**Films with (110) faces: ionisation energy, electron affinity and band gap**

The table below lists the ionisation energy, electron affinity and band gap of 10 films with (110) faces, calculated with PBEsol in GPAW.

<table>
<tr><th>crystal</th><th>crystal structure</th><th>film</th><th>ionisation energy (eV)</th><th>electron affinity (eV)</th><th>band gap (eV)</th></tr>
<tr><td>CaTe(110)</td><td>rock salt</td><td>11.1 Å</td><td>4.2</td><td>2.96</td><td>1.24</td></tr>
<tr><td>CuI(110)</td><td>zinc blende</td><td>10.6 Å</td><td>4.7</td><td>3.11</td><td>1.55</td></tr>
<tr><td>MgO(110)</td><td>rock salt</td><td>10.4 Å</td><td>4.7</td><td>2.55</td><td>2.12</td></tr>
<tr><td>AlSb(110)</td><td>zinc blende</td><td>4.4 Å</td><td>5.2</td><td>3.81</td><td>1.36</td></tr>
<tr><td>MgSiAs2(110)</td><td>I-42d</td><td>12.6 Å</td><td>5.3</td><td>4.33</td><td>0.94</td></tr>
<tr><td>GaP(110)</td><td>zinc blende</td><td>3.9 Å</td><td>5.6</td><td>3.83</td><td>1.81</td></tr>
<tr><td>MgZnSe2(110)</td><td>I-42d</td><td>6.2 Å</td><td>5.9</td><td>3.55</td><td>2.33</td></tr>
<tr><td>MgSe(110)</td><td>zinc blende</td><td>10.5 Å</td><td>6.2</td><td>3.53</td><td>2.68</td></tr>
<tr><td>BeSe(110)</td><td>zinc blende</td><td>3.6 Å</td><td>6.3</td><td>2.98</td><td>3.33</td></tr>
<tr><td>SnSiO4(110)</td><td>C222_1</td><td>15.3 Å</td><td>8.3</td><td>5.74</td><td>2.57</td></tr>
</table>

Crystals with a higher ionisation energy mostly have a larger band gap as well. Compared with CuI(110), MgSiAs2(110) has the higher ionisation energy (5.3 eV against 4.7 eV), but its band gap, 0.94 eV, is smaller than the 1.55 eV of CuI(110). The ionisation energy ranges from 4.2 eV for CaTe(110) to 8.3 eV for SnSiO4(110).